Table of maximum zone-centre phonon frequency without LO shift and lattice parameter a for crystals with the cubic perovskite structure

For 15 crystals with the cubic perovskite structure, the maximum zone-centre phonon frequency without LO shift and lattice parameter a below were calculated with MACE-MPA-0 using MACE.

```json
[
  {"crystal": "AlRuO3", "max. phonon at Γ, no LO shift (cm⁻¹)": 754.7, "a (Å)": 3.659},
  {"crystal": "SrSiO3", "max. phonon at Γ, no LO shift (cm⁻¹)": 594.2, "a (Å)": 3.692},
  {"crystal": "LuGaO3", "max. phonon at Γ, no LO shift (cm⁻¹)": 748.9, "a (Å)": 3.799},
  {"crystal": "GdGaO3", "max. phonon at Γ, no LO shift (cm⁻¹)": 682.7, "a (Å)": 3.856},
  {"crystal": "SrTiO3", "max. phonon at Γ, no LO shift (cm⁻¹)": 500.7, "a (Å)": 3.943},
  {"crystal": "CaNbO3", "max. phonon at Γ, no LO shift (cm⁻¹)": 586.5, "a (Å)": 4.038},
  {"crystal": "TaPbO3", "max. phonon at Γ, no LO shift (cm⁻¹)": 399.2, "a (Å)": 4.094},
  {"crystal": "SrHfO3", "max. phonon at Γ, no LO shift (cm⁻¹)": 569.4, "a (Å)": 4.140},
  {"crystal": "HfSnO3", "max. phonon at Γ, no LO shift (cm⁻¹)": 552.3, "a (Å)": 4.142},
  {"crystal": "NaMnF3", "max. phonon at Γ, no LO shift (cm⁻¹)": 460.2, "a (Å)": 4.210},
  {"crystal": "NaMoS3", "max. phonon at Γ, no LO shift (cm⁻¹)": 328.3, "a (Å)": 4.726},
  {"crystal": "CsPbF3", "max. phonon at Γ, no LO shift (cm⁻¹)": 132.9, "a (Å)": 4.909},
  {"crystal": "BaHfS3", "max. phonon at Γ, no LO shift (cm⁻¹)": 299.1, "a (Å)": 4.994},
  {"crystal": "BaTiSe3", "max. phonon at Γ, no LO shift (cm⁻¹)": 129.6, "a (Å)": 5.060},
  {"crystal": "CsSnCl3", "max. phonon at Γ, no LO shift (cm⁻¹)": 73.6, "a (Å)": 5.626}
]
```

The maximum zone-centre phonon frequency without LO shift ranges from 73.6 cm⁻¹ for CsSnCl3 to 754.7 cm⁻¹ for AlRuO3. As a rule, the maximum zone-centre phonon frequency without LO shift is lower where the lattice parameter a is larger. Against this, SrHfO3 has a larger lattice parameter a than SrTiO3 (4.140 Å against 3.943 Å) but a higher maximum zone-centre phonon frequency without LO shift (569.4 cm⁻¹ against 500.7 cm⁻¹). Likewise, the lattice parameter a of HfSnO3 is larger than that of TaPbO3 (4.142 Å against 4.094 Å), while its maximum zone-centre phonon frequency without LO shift is higher (552.3 cm⁻¹ against 399.2 cm⁻¹).